For 13 silicon-doped crystals we have calculated the substitution energy and density of states near the Fermi level with r2SCAN, using VASP 6.6.1, and the results are collected in the following table.

```
crystal  crystal structure                      defect  substitution energy (eV)  DOS within 0.4 eV of the Fermi level (states/eV per atom)
Hf2InC            P6_3/mmc  Si-doped, cell of 32 atoms                     3.265                                                       0.28
AlB2                P6/mmm  Si-doped, cell of 24 atoms                     2.299                                                       0.12
HfNbC2               P-6m2  Si-doped, cell of 36 atoms                     1.859                                                       0.36
Cr23C6               Fm-3m  Si-doped, cell of 29 atoms                     1.824                                                       0.83
SrCuP             P6_3/mmc  Si-doped, cell of 24 atoms                     1.649                                                       0.14
InAs             rock salt  Si-doped, cell of 32 atoms                     1.324                                                       0.52
Ga2SbAs                R3m  Si-doped, cell of 28 atoms                     1.166                                                       0.12
Y2H2C                P-3m1  Si-doped, cell of 30 atoms                     1.065                                                       0.18
Li2GaAu              F-43m  Si-doped, cell of 32 atoms                     0.172                                                       0.28
Nb6BiSb               Pm-3  Si-doped, cell of 32 atoms                     0.017                                                       0.71
ScAl2          cubic Laves  Si-doped, cell of 24 atoms                    −0.007                                                       0.46
GaFe             CsCl type  Si-doped, cell of 32 atoms                    −0.318                                                       0.88
TaBiSN2              P-6m2  Si-doped, cell of 30 atoms                    −3.424                                                       0.10
```

If one sorts the table by density of states near the Fermi level, the substitution energy shows no clear pattern along the list. The highest density of states near the Fermi level in the table belongs to Si-doped GaFe (0.88 states/eV per atom), the lowest to Si-doped TaBiSN2 (0.10 states/eV per atom).